# Calculated lattice parameter c, density and Drude plasma energy for crystals of space group C2

We calculate the lattice parameter c, density and Drude plasma energy of 10 crystals of space group C2 with PBEsol, using VASP, and collect the results below.

| crystal | c (Å) | density (g/cm³) | Drude plasma energy (eV) |
|---|---|---|---|
| TaNb2CN2 | 4.114 | 10.4 | 4.2 |
| CuPt | 4.592 | 16.0 | 4.7 |
| TiNbSi3Ge | 4.941 | 5.7 | 4.2 |
| TiTaSi3Ge | 4.947 | 7.4 | 4.2 |
| HfTiSi3Ge | 5.025 | 7.0 | 5.3 |
| ZrTiSi3Ge | 5.045 | 5.3 | 5.2 |
| Cu5Sn | 5.058 | 9.3 | 6.8 |
| Ag5Sn | 5.610 | 10.4 | 6.3 |
| Au5Sn | 5.644 | 17.1 | 6.5 |
| In5Sn | 6.408 | 7.4 | 9.0 |

In general, where the Drude plasma energy is higher, the lattice parameter c is larger too. The trend fails for CuPt against TiTaSi3Ge: CuPt leads in Drude plasma energy (4.7 eV against 4.2 eV), but its lattice parameter c is smaller (4.592 Å against 4.947 Å).

Crystals that contain tin, 4 in all, average 7.2 eV in Drude plasma energy, against 4.6 eV for the remainder. Within one group the Drude plasma energy changes direction along the series Cu5Sn 6.8 eV, Ag5Sn 6.3 eV, Au5Sn 6.5 eV.